### Mean nearest-neighbour distance and surface energy for a set of films that contain oxygen

Listed are 19 films that contain oxygen and their mean nearest-neighbour distance and surface energy. The calculations used SevenNet-l3i5 and were carried out in SevenNet.

```
crystal           crystal structure    film  mean nearest-neighbour distance (Å)  surface energy (J/m²)
Ge2N2O(010)                  Cmc2_1   8.8 Å                                1.780                   1.58
Sc2TiSiO7(010)                   Cm   8.7 Å                                1.786                   1.18
KCaCO3F(11-20)                P-6m2  10.3 Å                                1.787                   0.42
TiO2(110)                      C2/m   7.1 Å                                1.824                   0.54
Ta2O5(001)                     C2/c   5.4 Å                                1.843                   1.38
In2Ge2O7(110)                  C2/m  10.6 Å                                1.844                   0.74
CoAs2O6(10-11)                P-31m   9.1 Å                                1.845                   0.69
ZrGeO4(001)                  I4_1/a  10.5 Å                                1.852                   0.89
TaNbO5(010)                      Cm   9.6 Å                                1.888                   0.75
InCu3O2(0001)                  R-3m   6.5 Å                                1.910                   0.16
La2CoCuO6(11-20)                R-3   5.5 Å                                1.945                   0.51
TaNO(001)                      C2/m  19.2 Å                                1.948                   1.07
MgZn2O3(010)                 Cmc2_1  17.0 Å                                1.963                   0.87
LaTiO3(001)                    Pnma   8.3 Å                                2.029                   0.90
ZnO(110)                  rock salt   7.7 Å                                2.081                   1.41
LaLuO3(11-20)                  P3m1   3.8 Å                                2.145                   0.83
Zr3O2(10-11)                   R-3c   6.9 Å                                2.181                   0.70
Y2O3(0001)                     R-3c  10.1 Å                                2.186                   1.30
LuOF(0001)                     R-3m   6.2 Å                                2.246                   1.12
```

The mean nearest-neighbour distance ranges from 1.780 Å for Ge2N2O(010) to 2.246 Å for LuOF(0001). Sorted by mean nearest-neighbour distance, the crystals show no orderly pattern in their surface energies. Compare Ge2N2O(010) and KCaCO3F(11-20). Their mean nearest-neighbour distances nearly match at 1.780 Å and 1.787 Å, while their surface energies are 1.58 J/m² and 0.42 J/m².